### Table of density and volume per atom for crystals of space group P-3m1

This entry covers 16 crystals of space group P-3m1. Their density and volume per atom come from r2SCAN calculations run in VASP 6.6.1. The mean atomic mass in the table is not a calculated result. It follows directly from the formula.

```
crystal    density (g/cm³)  volume per atom (Å³)  mean atomic mass (u)
La3ZnAg2              7.04                  27.4                 116.3
In3Pd2                9.24                  20.0                 111.5
Cu5AgSn6              8.13                  19.4                  94.8
Ta2NbCo9             11.67                  11.7                  82.1
BaAg2O2               7.30                  17.5                  77.0
SrCd2P2               5.18                  24.0                  74.9
LuYN2                 8.63                  14.0                  73.0
Zr2TaC3               8.95                  12.4                  66.6
Zr3HfN4               8.84                  11.9                  63.5
Ce2HfO6               8.22                  12.4                  61.6
Ti8Mo4CN3             6.45                  13.2                  51.3
ScAlInN3              5.86                  10.8                  38.1
ScAl2InO6             4.83                  10.6                  31.0
K3NaSe2O8             3.21                  15.8                  30.4
K2TiF6                3.09                  14.3                  26.7
Si5C                  2.36                  17.9                  25.4
```

The density mostly rises along with the mean atomic mass. It does not hold for La3ZnAg2 and Zr2TaC3. Here the crystal with the higher mean atomic mass, La3ZnAg2 (116.3 u against 66.6 u), is also the one whose density is lower (7.04 g/cm³ against 8.95 g/cm³). Although the atoms in La3ZnAg2 weigh more on average than those in Zr2TaC3, La3ZnAg2 has the lower density. Each atom in La3ZnAg2 occupies 27.4 Å³, compared with 12.4 Å³ in Zr2TaC3, and because density is mean atomic mass divided by volume per atom, the larger volume decides the matter. Looking at the density, Si5C is at the low end of the table with 2.36 g/cm³ and Ta2NbCo9 at the high end with 11.67 g/cm³.